### Table of mean nearest-neighbour distance and density for crystals that contain rhodium

The table below lists mean nearest-neighbour distance and density for 19 crystals that contain rhodium. All values were calculated with PET-MAD-S 1.6 in UPET 0.3.1.

| crystal | mean nearest-neighbour distance (Å) | density (g/cm³) |
|---|---|---|
| CdRh2Sn (Heusler) | 2.78 | 11.02 |
| HfRh3 (Cu3Au type) | 2.77 | 13.48 |
| SrRh2Ge2 (I4/mmm) | 2.61 | 7.58 |
| ThGaRh (P-62m) | 2.79 | 11.04 |
| BaAgRhAs2 (I-4m2) | 2.73 | 7.31 |
| CdRh2Ge3 (Fmm2) | 2.62 | 8.96 |
| RhW (Pmma) | 2.70 | 16.30 |
| RhTe (NiAs type) | 2.73 | 9.52 |
| RhPb2 (I4/mcm) | 2.91 | 12.82 |
| Cu3Rh (Cu3Au type) | 2.58 | 10.02 |
| MgRh2O4 (spinel) | 2.01 | 6.26 |
| Al2CuRh (P4mm) | 2.50 | 6.73 |
| CdRh (NiAs type) | 2.62 | 9.03 |
| RhRu2 (C2/c) | 2.65 | 12.43 |
| Al2RhRu (Pm) | 2.57 | 8.08 |
| Pd2Rh (C2/m) | 2.69 | 12.06 |
| Al2Rh (P4/mmm) | 2.53 | 5.23 |
| RhPb (P6/mmm) | 2.79 | 12.24 |
| RhIrO4 (Cmmm) | 1.95 | 9.44 |

RhW has the highest density in the table, at 16.30 g/cm³. Al2Rh has the lowest, at 5.23 g/cm³. Crystals with a larger mean nearest-neighbour distance mostly have a higher density as well. It is a tendency, not a strict rule.

BaAgRhAs2 is one case that doesn't fit. Its mean nearest-neighbour distance of 2.73 Å is larger than the 2.58 Å of Cu3Rh. Its density of 7.31 g/cm³ is lower than the 10.02 g/cm³ of Cu3Rh. For the 3 crystals that contain aluminium, I get a mean density of 6.68 g/cm³. The remaining ones give 10.59 g/cm³. Similar mean nearest-neighbour distance doesn't mean similar density here. RhW and RhTe have 2.70 Å and 2.73 Å for the first, and 16.30 g/cm³ and 9.52 g/cm³ for the second.